Films that contain copper: density of states near the Fermi level and net spin moment per atom

Here are 9 films that contain copper, each with its density of states near the Fermi level and net spin moment per atom. The numbers come from calculations with RPBE, run in GPAW. These calculations start from structures relaxed with PBEsol.

| crystal | crystal structure | film | DOS within 0.2 eV of the Fermi level (states/eV per atom) | net moment per atom (μB) |
|---|---|---|---|---|
| CoNiCu(100) | – | 12 Å, Co at the surface | 1.014 | 0.7 |
| CoCu2(100) | C2/m | 6.1 Å | 0.987 | 0.5 |
| Co3CuAg2(11-20) | – | 8 Å, Cu at the surface | 0.952 | 0.8 |
| Co3Cu2(001) | – | 9 Å, Cu at the surface | 0.950 | 1.0 |
| CoCu(001) | P2/m | 6.1 Å | 0.882 | 0.8 |
| FeCu(110) | P4/mmm | 8.7 Å | 0.850 | 1.4 |
| MgFeCuMo(110) | P4mm | 3.7 Å | 0.625 | 0.7 |
| Co3Cu2Si4(110) | – | 11 Å, Cu at the surface | 0.562 | 0.0 |
| Mn2FeCuPd2Si2(110) | – | 8 Å, Cu at the surface | 0.487 | 1.1 |

Of all the crystals here, FeCu(110) has the largest net spin moment per atom, at 1.4 μB. Co3Cu2Si4(110) has the smallest, at 0.0 μB. For this set of crystals, the net spin moment per atom does not track the density of states near the Fermi level.